Calculated electron affinity and ionisation energy for films that contain aluminium

This data set lists the electron affinity and ionisation energy of 10 films that contain aluminium, all calculated with LDA in GPAW. Before these calculations, all structures were relaxed with a different method, r2SCAN.

\begin{tabular}{lrrrr}
\hline
crystal & crystal structure & film & electron affinity (eV) & ionisation energy (eV) \\
\hline
AlGaSbAs(11-20) & R3m & 4.2 Å & 3.7 & 5.3 \\
Al2GaSb3(11-20) & P3m1 & 8.7 Å & 4.3 & 5.0 \\
Al2GaAs2P(010) & Imm2 & 5.9 Å & 5.1 & 5.6 \\
Al2InSb3(010) & Imm2 & 20.0 Å & 4.1 & 4.7 \\
SrAlSnH(11-20) & P3m1 & 8.9 Å & 3.7 & 4.1 \\
Ga3AlAs4(11-20) & P3m1 & 10.0 Å & 4.0 & 5.3 \\
AlGa2SbAs2(11-20) & P3m1 & 6.2 Å & 5.0 & 5.2 \\
AlIn2As3(010) & Imm2 & 12.6 Å & 4.4 & 5.1 \\
AlGa2Sb3(11-20) & P3m1 & 6.6 Å & 4.7 & 4.8 \\
Al3Ga2P5(010) & Cm & 3.9 Å & 4.0 & 6.1 \\
\hline
\end{tabular}

The highest ionisation energy in the table belongs to Al3Ga2P5(010), at 6.1 eV. The lowest belongs to SrAlSnH(11-20), at 4.1 eV. The electron affinity does not follow the ionisation energy in any clear way here. The mean ionisation energy is 5.3 eV for the 7 crystals that contain gallium and 4.6 eV for all the others.